Results for copper interstitials: defect formation energy and maximum atomic spin moment

For each of 6 copper interstitials, the table lists the defect formation energy and maximum atomic spin moment. These are computed values, obtained with PBEsol as implemented in VASP 6.6.1.

| crystal | crystal structure | defect | defect formation energy (eV) | max. spin moment of an atom (μB) |
|---|---|---|---|---|
| AlPO4 | I-4 | Cu interstitial, −1.5% biaxial strain in the (001) plane, cell of 49 atoms | 4.064 | 0.277 |
| SiO2 | P4_12_12 | Cu interstitial, cell of 25 atoms | 4.107 | 0.284 |
| Li3VO4 | Pmn2_1 | Cu interstitial, cell of 33 atoms | 3.188 | 0.337 |
| Sc2TiSiO7 | Cm | Cu interstitial, cell of 34 atoms | 3.268 | 0.382 |
| Ce2O3 | P-3m1 | Cu interstitial, cell of 31 atoms | 3.663 | 0.871 |
| Mn2O3 | Ia-3 | Cu interstitial, cell of 41 atoms | 2.941 | 3.781 |

On the whole, a larger maximum atomic spin moment goes together with a lower defect formation energy in this table. Compare the Cu interstitial in Ce2O3 with the Cu interstitial in Li3VO4. The maximum atomic spin moment of the Cu interstitial in Ce2O3 is larger (0.871 μB against 0.337 μB), while its defect formation energy is higher (3.663 eV against 3.188 eV), contrary to the tendency. The defects are neutral, and their energies are for atoms exchanged with the pure elements.